Crystals of space group P4/mmm: calculated volume per atom and minimum direct gap

Using PBEsol in VASP, we computed the volume per atom and minimum direct gap of 11 crystals of space group P4/mmm. The table summarizes what came out. The mean atomic mass is listed for reference only. It is taken from the formula and was not calculated. Whether all of these crystals can be made is not something these calculations show, and a few exist only on paper.

| crystal | mean atomic mass (u) | volume per atom (Å³) | minimum direct gap (eV) |
|---|---|---|---|
| Zr3HfO8 | 48 | 10.77 | 3.36 |
| La2MgGeO6 | 47 | 11.47 | 2.96 |
| Ti2SiPbO6 | 43 | 11.63 | 1.53 |
| Ce3ZrO8 | 53 | 12.52 | 1.97 |
| NbInSn2O6 | 54 | 13.56 | 1.33 |
| AlTlF4 | 51 | 14.00 | 4.27 |
| Lu8Te3SO8 | 97 | 16.85 | 1.20 |
| BaHfSO2 | 76 | 17.74 | 2.31 |
| RbLaHf2S6 | 77 | 23.61 | 0.69 |
| Cs2BrCl | 95 | 36.14 | 4.64 |
| CsKSn2Br6 | 89 | 38.42 | 0.25 |

The largest volume per atom in the table belongs to CsKSn2Br6, and the smallest volume per atom belongs to Zr3HfO8. In most rows, a larger volume per atom is paired with a higher mean atomic mass. Treat this as a tendency, not a rule. When Ti2SiPbO6 and Zr3HfO8 are compared, the tendency is reversed: Ti2SiPbO6 has the larger volume per atom, 11.63 Å³ against 10.77 Å³, yet its mean atomic mass is lower, 43 u against 48 u. RbLaHf2S6 and Lu8Te3SO8 are a further exception. The volume per atom is larger for RbLaHf2S6 (23.61 Å³) than for Lu8Te3SO8 (16.85 Å³), but the mean atomic mass does not follow, since 77 u for RbLaHf2S6 is lower than 97 u for Lu8Te3SO8. The 7 crystals that contain oxygen have a mean volume per atom of 13.51 Å³. The others average 28.04 Å³.